The following table covers 11 films that contain silicon. It shows their calculated electron affinity, minimum direct gap, surface energy and mean nearest-neighbour distance, obtained with r2SCAN+rVV10 in the unnamed plane-wave code.

```
crystal	crystal structure	film	electron affinity (eV)	minimum direct gap (eV)	surface energy (J/m²)	mean nearest-neighbour distance (Å)
Cs2SiF6(110)	Fm-3m	6.3 Å	0.763	7.408	0.2	1.988
ThHfSi2O8(100)	I-4m2	10.3 Å	2.592	4.869	1.1	1.725
Y2Si2O7(110)	C2/m	10.7 Å	1.707	4.806	1.3	1.731
ZrSiO4(001)	I4_1/a	10.5 Å	3.172	4.669	1.4	1.728
SiGeO4(110)	I4_1md	4.3 Å	5.120	3.962	1.4	1.731
Si2N2O(010)	Cmc2_1	11.0 Å	3.132	3.823	2.4	1.645
SiGeN2O(010)	Cm	4.5 Å	5.342	1.267	2.4	1.674
SiC2(11-20)	P3m1	5.9 Å	4.667	0.707	1.8	1.614
Si3PbC4(11-20)	P3m1	8.1 Å	3.981	0.424	1.5	1.839
WSiC2(11-20)	P3m1	4.6 Å	4.602	0.374	2.4	1.872
Sr3SiO(100)	Pnma	10.6 Å	1.752	0.204	0.8	2.631
```

For most crystals here, the electron affinity and the surface energy change in the same direction. A larger electron affinity usually comes with a higher surface energy. Not every pair fits. Compare SiGeO4(110) (electron affinity 5.120 eV, surface energy 1.4 J/m²) with Si2N2O(010) (electron affinity 3.132 eV, surface energy 2.4 J/m²). The electron affinity is larger for SiGeO4(110), and yet the surface energy is lower. ZrSiO4(001) and Si2N2O(010) have nearly the same electron affinity, 3.172 eV and 3.132 eV. Their values of surface energy, however, differ clearly: 1.4 J/m² against 2.4 J/m².